The following ionisation energy, surface energy, band gap and electron affinity of 15 films that contain magnesium come from calculations I ran in GPAW with r2SCAN.

\begin{tabular}{lrrrrrr}
\hline
crystal & crystal structure & film & ionisation energy (eV) & surface energy (J/m²) & band gap (eV) & electron affinity (eV) \\
\hline
NaMgF3(001) & Pnma & 8.0 Å & 8.4 & 0.8 & 6.8 & 1.649 \\
MgSiO3(11-20) & R3c & 9.7 Å & 6.7 & 1.3 & 4.4 & 2.304 \\
Mg5ZnO6(100) & C2/m & 6.3 Å & 5.2 & 1.1 & 3.7 & 1.555 \\
Mg3Se2S(11-20) & P3m1 & 8.3 Å & 6.5 & 0.6 & 3.5 & 2.973 \\
MgCdS2(11-20) & R3m & 6.1 Å & 6.3 & 0.6 & 2.8 & 3.447 \\
MgTi2O5(001) & Cmcm & 10.0 Å & 6.3 & 1.4 & 2.7 & 3.635 \\
MgZn2Se3(010) & Imm2 & 12.2 Å & 6.3 & 0.4 & 2.6 & 3.788 \\
Mg5Te3Se2(100) & C2/m & 4.6 Å & 5.6 & 0.3 & 2.1 & 3.520 \\
Mg2PCl(11-20) & P-6m2 & 13.4 Å & 5.1 & 0.3 & 2.0 & 3.072 \\
Mg4HgTe5(100) & I-4 & 20.4 Å & 5.8 & 0.5 & 1.9 & 3.872 \\
MgPbS2(010) & Pmmn & 17.1 Å & 4.7 & 0.2 & 1.8 & 2.968 \\
MgTe2(110) & Pa-3 & 5.0 Å & 5.2 & 0.4 & 1.3 & 3.928 \\
MgTe(110) & rock salt & 12.5 Å & 5.0 & 0.5 & 1.1 & 3.885 \\
MgGeN2(11-20) & R3m & 4.8 Å & 5.3 & 1.5 & 1.0 & 4.348 \\
KMgBi(100) & P4/nmm & 9.7 Å & 3.5 & 0.4 & 0.9 & 2.606 \\
\hline
\end{tabular}

I see a general tendency for band gap and ionisation energy to increase together. The tendency does not hold for Mg5ZnO6(100) and MgZn2Se3(010). Although Mg5ZnO6(100) has the larger band gap, 3.7 eV compared with 2.6 eV, its ionisation energy of 5.2 eV is lower than the 6.3 eV of MgZn2Se3(010). The band gap ranges from 0.9 eV for KMgBi(100) to 6.8 eV for NaMgF3(001).